This page collects calculated density and volume per atom for 12 crystals that contain palladium. The calculations used r2SCAN as implemented in VASP. Mean atomic masses come directly from the formulas, not from the calculations.

```
crystal          structure  density (g/cm³)  mean atomic mass (u)  volume per atom (Å³)
AuPd2                   Cm             14.4                 136.6                  15.7
AuPd2Sn2              P3m1             11.0                 129.4                  19.6
Pd3Os           Cu3Au type             14.4                 127.4                  14.7
LuPd3           Cu3Au type             12.3                 123.6                  16.7
PdTe             NiAs type              8.9                 117.0                  21.7
PdSb2                 Pa-3              8.4                 116.6                  23.1
PdSb             NiAs type              9.2                 114.1                  20.6
InPd             CsCl type             10.5                 110.6                  17.5
PdMo                  R-3m             11.1                 101.2                  15.1
PdGe                  Pnma              9.2                  89.5                  16.1
ZrAlPd3   cubic perovskite              8.0                  87.5                  18.3
HfPdCl3   cubic perovskite              5.8                  78.3                  22.4
```

The density mostly runs against the volume per atom. A crystal whose volume per atom is larger usually has a lower density. AuPd2Sn2 and PdGe break the pattern. AuPd2Sn2 has the larger volume per atom, 19.6 Å³ to 16.1 Å³, but its density is higher, 11.0 g/cm³ to 9.2 g/cm³.

AuPd2Sn2 is denser than PdGe even though its volume per atom is larger. Its atoms are heavier on average, 129.4 u against 89.5 u. Since density is mean atomic mass divided by volume per atom, this accounts for the difference. PdSb2 has the largest volume per atom, at 23.1 Å³. Pd3Os has the smallest, at 14.7 Å³.